Computed Young's modulus, volume per atom and band gap for a set of crystals of space group P4/mmm

Listed below are 8 crystals of space group P4/mmm with their Young's modulus, volume per atom and band gap, calculated in CP2K at the PBE+D3(BJ) level. The mean atomic mass requires no calculation. It is fixed by the formula.

```
crystal    Young's modulus (GPa)  mean atomic mass (u)  volume per atom (Å³)  band gap (eV)
Mg3ZnO4                      279                 25.29                  9.64           2.47
SrCaGe2O6                    286                 36.90                 11.14           0.00
SrGe2PbO6                    272                 53.61                 11.68           0.00
BaCdO2                       106                 70.43                 18.12           0.00
Sn2AsP                       105                 85.83                 22.69           0.00
Ba2CaPbO                      66                107.59                 30.36           0.00
RbGeIBr2                      34                 88.96                 35.38           0.23
RbSrIBr2                      21                 91.96                 44.64           3.74
```

- The Young's modulus ranges from 21 GPa for RbSrIBr2 to 286 GPa for SrCaGe2O6.
- Across the table, the volume per atom mostly decreases as the Young's modulus increases.
- SrCaGe2O6 and Mg3ZnO4 depart from this tendency. The Young's modulus of SrCaGe2O6 is higher (286 GPa against 279 GPa), but its volume per atom is larger (11.14 Å³ against 9.64 Å³).
- Averaged over the 5 crystals that contain oxygen, the Young's modulus is 202 GPa. For the remaining crystals it is 53 GPa.